Band gap and formation energy of crystals with the half-Heusler structure that contain selenium

Using r2SCAN in VASP, we calculated the band gap and formation energy of 8 crystals with the half-Heusler structure that contain selenium, and the results are listed below. Mean atomic mass needs no calculation of the crystal. It is fixed by the formula.

```
crystal  band gap (eV)  formation energy (eV/atom)  mean atomic mass (u)
ZrSeO              1.3                     −1.7003                    62
RbLiSe             2.5                     −1.0417                    57
ScRhSe             0.0                     −1.1672                    76
KNaSe              2.5                     −1.2254                    47
RbCuSe             0.2                     −0.1179                    76
RbAgSe             0.8                     −0.4571                    91
CsNaSe             2.0                     −1.0784                    78
RbNaSe             2.3                     −1.1510                    62
```

In the series KNaSe 2.5 eV, RbNaSe 2.3 eV, CsNaSe 2.0 eV, only one element changes, moving down its group, and the band gap falls at every step. On the whole, band gap and mean atomic mass pull in opposite directions here: where the band gap is larger, the mean atomic mass is usually lower. Exceptions exist. For RbAgSe, the band gap is 0.8 eV and the mean atomic mass 91 u, for ScRhSe they are 0.0 eV and 76 u, so the band gap of RbAgSe is larger while its mean atomic mass is higher. A mean band gap of 2.3 eV applies to the 3 crystals that contain sodium, against 1.0 eV for all other entries.